Shear modulus, mean nearest-neighbour distance and Debye temperature for crystals of space group I-4

This table gives the shear modulus, mean nearest-neighbour distance and Debye temperature of 13 crystals of space group I-4. Every value was computed with SevenNet-0 using SevenNet. Some of these crystals exist only on paper. Calculations of this kind cannot show whether all of them can be made.

```
crystal,shear modulus (GPa),mean nearest-neighbour distance (Å),elastic Debye temperature (K)
SiGeO4,23.77,1.65,374
Ti2SiGeO8,48.95,1.78,511
SiGeSn2O8,43.19,1.80,407
Zr2TiSiO8,47.81,1.83,471
Sm2NbVO8,36.43,1.92,350
CaMgNi4O8,20.87,1.94,323
BaSrCuWO6,41.99,2.12,344
Si9C,39.30,2.15,510
TlCu2BSe4,12.72,2.27,172
Cd2SiGeP4,21.24,2.36,268
Ga4Ge2SeS,10.73,2.47,177
Cd2SiGeAs4,14.96,2.48,196
MgGa2Te4,10.22,2.70,151
```

Across the table, Debye temperature mostly increases along with shear modulus, so a higher shear modulus tends to mean a higher Debye temperature. For SiGeSn2O8 (shear modulus 43.19 GPa, Debye temperature 407 K) and Si9C (shear modulus 39.30 GPa, Debye temperature 510 K), the tendency fails: the higher shear modulus belongs to SiGeSn2O8, yet its Debye temperature is lower. BaSrCuWO6 is another exception: its shear modulus is higher than that of SiGeO4 (41.99 GPa vs. 23.77 GPa), yet its Debye temperature is lower (344 K vs. 374 K). Of the entries, 7 contain oxygen. Their mean Debye temperature is 397 K, against 246 K for the remainder. Ti2SiGeO8 has the highest Debye temperature in the table, at 511 K, and MgGa2Te4 the lowest, at 151 K.